The following table gives calculated degree of spin polarisation near the Fermi level and net spin moment per atom for 18 crystals that contain manganese. The calculations used PW91 and were carried out in GPAW. The structures used here were first relaxed with PBE. The tabulated values were then calculated on those fixed structures.

```json
[
  {"crystal": "Mn2AlB2", "structure": "Cmmm", "degree of spin polarisation (%)": 19.2, "net moment per atom (μB)": 0.11},
  {"crystal": "MnO", "structure": "rock salt", "degree of spin polarisation (%)": 41.3, "net moment per atom (μB)": 2.37},
  {"crystal": "MnFe2Ni3", "structure": "P2/m", "degree of spin polarisation (%)": 25.3, "net moment per atom (μB)": 1.73},
  {"crystal": "MnBO3", "structure": "R-3c", "degree of spin polarisation (%)": 100.0, "net moment per atom (μB)": 0.80},
  {"crystal": "MnMoCS", "structure": "P-6m2", "degree of spin polarisation (%)": 6.6, "net moment per atom (μB)": 0.55},
  {"crystal": "KMnP", "structure": "P4/nmm", "degree of spin polarisation (%)": 44.9, "net moment per atom (μB)": 0.54},
  {"crystal": "MnMo", "structure": "R-3m", "degree of spin polarisation (%)": 4.2, "net moment per atom (μB)": 0.77},
  {"crystal": "MnCo2Ge", "structure": "Heusler", "degree of spin polarisation (%)": 97.5, "net moment per atom (μB)": 1.25},
  {"crystal": "MnCoNi3Pt3", "structure": "P-4m2", "degree of spin polarisation (%)": 55.9, "net moment per atom (μB)": 1.09},
  {"crystal": "Mn2BiSb", "structure": "P-6m2", "degree of spin polarisation (%)": 2.1, "net moment per atom (μB)": 1.70},
  {"crystal": "HfMnIn2Si2", "structure": "P-3m1", "degree of spin polarisation (%)": 30.8, "net moment per atom (μB)": 0.50},
  {"crystal": "MnIr3N", "structure": "Pm-3m", "degree of spin polarisation (%)": 5.3, "net moment per atom (μB)": 0.94},
  {"crystal": "MnSi", "structure": "P2_13", "degree of spin polarisation (%)": 49.4, "net moment per atom (μB)": 0.47},
  {"crystal": "MnFeNiCu", "structure": "Pmmm", "degree of spin polarisation (%)": 11.9, "net moment per atom (μB)": 1.53},
  {"crystal": "MnGaCu2Se4", "structure": "I-4", "degree of spin polarisation (%)": 99.5, "net moment per atom (μB)": 0.50},
  {"crystal": "Mn2TeS", "structure": "R3m", "degree of spin polarisation (%)": 48.4, "net moment per atom (μB)": 2.41},
  {"crystal": "MnCoB8", "structure": "P2/m", "degree of spin polarisation (%)": 4.7, "net moment per atom (μB)": 0.10},
  {"crystal": "MnCoPd3Pt3", "structure": "P-4m2", "degree of spin polarisation (%)": 26.8, "net moment per atom (μB)": 0.93}
]
```

Of the crystals listed, MnBO3 has the highest degree of spin polarisation near the Fermi level (100.0 %) and Mn2BiSb has the lowest degree of spin polarisation near the Fermi level (2.1 %). In this table, net spin moment per atom and degree of spin polarisation near the Fermi level show no clear relation to each other.